For 10 crystals of space group Pmm2, formation energies were computed. The method was PBEsol, and the program was GPAW 26.7.0. The table shows the results. The mean atomic mass is not a calculated result. It follows from the formula.

| crystal | formation energy (eV/atom) | mean atomic mass (u) |
|---|---|---|
| Sr2HfPbO6 | -2.532 | 66 |
| Ta2S5 | -0.655 | 75 |
| Zn6Te2SeS3 | -0.614 | 69 |
| Ni7PtSi4 | -0.547 | 60 |
| Nb2Se5 | -0.389 | 83 |
| In2CuPd3Sn2 | -0.237 | 106 |
| B4SbN3 | -0.151 | 26 |
| MnFeW2Si4 | -0.116 | 74 |
| Si3Ge5 | 0.020 | 56 |
| InNi6CuAu4 | 0.148 | 110 |

InNi6CuAu4 has the highest formation energy in the table, 0.148 eV/atom. The lowest formation energy belongs to Sr2HfPbO6, with -2.532 eV/atom. In this table, the mean atomic mass does not follow the formation energy in any clear way.